Below are elastic constant C44 and minimum optical phonon frequency of 8 crystals that contain manganese. All values come from SevenNet-0 calculations in SevenNet.

<table>
<tr><th>crystal</th><th>structure</th><th>C44 (GPa)</th><th>min. optical phonon at Γ (cm⁻¹)</th></tr>
<tr><td>Mn3Fe2Co3</td><td>R-3m</td><td>30.3</td><td>72.6</td></tr>
<tr><td>ScTaMnCo</td><td>P4mm</td><td>19.3</td><td>105.2</td></tr>
<tr><td>SrMnTeO6</td><td>P312</td><td>33.4</td><td>111.3</td></tr>
<tr><td>MnZnS2</td><td>R3m</td><td>18.0</td><td>71.9</td></tr>
<tr><td>LiMn2Te4</td><td>spinel</td><td>0.9</td><td>13.1</td></tr>
<tr><td>MnHI</td><td>P6_3/mmc</td><td>6.4</td><td>35.7</td></tr>
<tr><td>MnFe2Pt</td><td>P3m1</td><td>32.1</td><td>45.2</td></tr>
<tr><td>LaMnCoSi2</td><td>I-4m2</td><td>47.5</td><td>108.1</td></tr>
</table>

The elastic constant C44 and the minimum optical phonon frequency largely follow each other: a higher elastic constant C44 usually comes with a higher minimum optical phonon frequency. One exception is MnFe2Pt compared with ScTaMnCo: its elastic constant C44 is higher (32.1 GPa against 19.3 GPa), but its minimum optical phonon frequency is lower (45.2 cm⁻¹ against 105.2 cm⁻¹). The highest elastic constant C44 is found for LaMnCoSi2 and the lowest elastic constant C44 for LiMn2Te4, at 47.5 GPa and 0.9 GPa. Not all of these crystals are necessarily possible to make. Calculations like these do not decide this, and some exist only on paper.